**Maximum shift of a host atom and defect formation energy of copper interstitials**

Recorded below are the maximum shift of a host atom and defect formation energy of 11 copper interstitials. Every value was calculated with MACE-MPA-0 using MACE.

| crystal | crystal structure | defect | max. shift of a host atom (Å) | defect formation energy (eV) |
|---|---|---|---|---|
| AlGaPN | P3m1 | Cu interstitial, cell of 37 atoms | 1.3 | 1.78 |
| Ba2TiSnO6 | Fm-3m | Cu interstitial, cell of 31 atoms | 0.6 | 4.37 |
| Ba2ScTaO6 | Amm2 | Cu interstitial, cell of 31 atoms | 0.6 | 4.35 |
| KMgP | Cmme | Cu interstitial, −4.5% biaxial strain in the (110) plane, cell of 25 atoms | 0.5 | 1.83 |
| NaInO2 | R-3m | Cu interstitial, cell of 29 atoms | 0.7 | 3.25 |
| ScZnInO4 | R3m | Cu interstitial, cell of 29 atoms | 0.3 | 2.81 |
| SnTe2 | Fd-3m | Cu interstitial, cell of 25 atoms | 0.1 | −0.28 |
| SnSe | rock salt | Cu interstitial, cell of 33 atoms | 0.2 | 0.82 |
| SnTe | rock salt | Cu interstitial, cell of 33 atoms | 0.2 | 0.70 |
| MgTe | wurtzite | Cu interstitial, −0.75% biaxial strain in the (0001) plane, cell of 37 atoms | 0.1 | 1.62 |
| Zr3Si3N8 | R3 | Cu interstitial, cell of 29 atoms | 0.4 | 1.58 |

On the whole, the defect formation energy is higher where the maximum shift of a host atom is larger. The Cu interstitial in AlGaPN and the Cu interstitial in Ba2TiSnO6 do not fit the pattern. With 1.3 Å, the Cu interstitial in AlGaPN has a larger maximum shift of a host atom than the Cu interstitial in Ba2TiSnO6 with 0.6 Å, yet the defect formation energy of the Cu interstitial in AlGaPN (1.78 eV) is lower than that of the Cu interstitial in Ba2TiSnO6 (4.37 eV). Dividing the table by whether the crystals contain tellurium gives a mean maximum shift of a host atom of 0.1 Å for the 3 that do and 0.6 Å for those that do not. All defects are taken as neutral, with energies given for exchange of atoms with the pure elements.